Let's start with the table. It holds the density, mean nearest-neighbour distance and formation energy of 12 crystals of space group Cm, all computed with PBE+D4 in CP2K.

\begin{tabular}{lrrr}
\hline
crystal & density (g/cm³) & mean nearest-neighbour distance (Å) & formation energy (eV/atom) \\
\hline
Ga3Tl3TeSe5 & 6.5 & 2.538 & -0.3337 \\
Al3Ga4Sb3N4 & 5.6 & 2.100 & -0.3330 \\
In2SbAs & 5.5 & 2.703 & -0.1065 \\
In3SbAs2 & 5.5 & 2.681 & -0.1064 \\
AlGaIn3Sb5 & 5.3 & 2.719 & -0.0653 \\
Al2GaIn2Sb5 & 5.1 & 2.695 & -0.0763 \\
Al3Ga4As3N4 & 5.0 & 2.041 & -0.5019 \\
Al3Ga3PN5 & 4.4 & 1.943 & -0.8378 \\
AlGa3As2P2 & 4.3 & 2.387 & -0.4115 \\
Al3Ga4P3N4 & 4.2 & 2.017 & -0.6319 \\
Al3SbAs2 & 3.9 & 2.489 & -0.2740 \\
Li3PSe3S & 3.1 & 2.264 & -0.7891 \\
\hline
\end{tabular}

As a rough pattern, crystals with a higher formation energy also tend to have a larger mean nearest-neighbour distance, though not every pair follows it. One pair that breaks the pattern is Al3Ga4Sb3N4 and AlGa3As2P2. The formation energy of Al3Ga4Sb3N4 is -0.3330 eV/atom and that of AlGa3As2P2 is -0.4115 eV/atom, yet the mean nearest-neighbour distance of Al3Ga4Sb3N4, 2.100 Å, is smaller than the 2.387 Å of AlGa3As2P2.

Look also at Al3Ga4As3N4 and Li3PSe3S. Here Al3Ga4As3N4 has the higher formation energy, -0.5019 eV/atom against -0.7891 eV/atom, while its mean nearest-neighbour distance, at 2.041 Å, is smaller than that of Li3PSe3S, which is 2.264 Å. If you scan the formation energy column, the top value belongs to AlGaIn3Sb5 with -0.0653 eV/atom and the bottom value to Al3Ga3PN5 with -0.8378 eV/atom. A quick split helps here: the 4 crystals that contain phosphorus come to -0.6676 eV/atom in mean formation energy, the others to -0.2246 eV/atom.